For 14 crystals that contain indium, the table gives the Young's modulus, mean nearest-neighbour distance and minimum optical phonon frequency. These are calculated values, obtained with PET-OMAD-S in UPET 0.3.1.

| crystal | Young's modulus (GPa) | mean nearest-neighbour distance (Å) | min. optical phonon at Γ (cm⁻¹) |
|---|---|---|---|
| InMo3Te3 (P6_3/m) | 58 | 2.8336 | 36.34 |
| InF3 (R-3c) | 44 | 2.0824 | 102.93 |
| InCd2AgSe4 (I-42m) | 41 | 2.6125 | 37.45 |
| YSc2InN4 (R-3m) | 281 | 2.2823 | 101.19 |
| Al3In2As2P3 (R3m) | 86 | 2.4117 | 36.35 |
| Al2Ga2InAs5 (Cm) | 84 | 2.4706 | 49.91 |
| Y2ScInN4 (R-3m) | 253 | 2.3386 | 94.71 |
| AlInAs2 (R3m) | 74 | 2.5010 | 47.95 |
| InBSbAs (R3m) | 92 | 2.2690 | 54.39 |
| ScIn2N3 (P-3m1) | 254 | 2.2829 | 109.29 |
| In8SbAs6P (Pmm2) | 64 | 2.6239 | 43.94 |
| GaIn3AsN3 (Amm2) | 108 | 2.1247 | 62.79 |
| YSc4InN6 (C2/m) | 304 | 2.2211 | 133.96 |
| Ga5In3Sb8 (Pm) | 59 | 2.6782 | 27.45 |

Of all entries, YSc4InN6 has the highest Young's modulus (304 GPa) and InCd2AgSe4 has the lowest Young's modulus (41 GPa). There is a general tendency for a higher Young's modulus to go with a higher minimum optical phonon frequency. Do not expect it to hold for every pair. Compare Al3In2As2P3 with InF3. The Young's modulus is 86 GPa for Al3In2As2P3 and 44 GPa for InF3, so Al3In2As2P3 has the higher Young's modulus. Even so, its minimum optical phonon frequency is lower: 36.35 cm⁻¹ against 102.93 cm⁻¹. The same kind of exception appears for Ga5In3Sb8 and InCd2AgSe4. The Young's modulus of Ga5In3Sb8 is higher (59 GPa against 41 GPa for InCd2AgSe4), and still its minimum optical phonon frequency is lower, with 27.45 cm⁻¹ compared with 37.45 cm⁻¹. For the 4 entries that contain scandium, the Young's modulus averages 273 GPa. For all other entries the average is 71 GPa.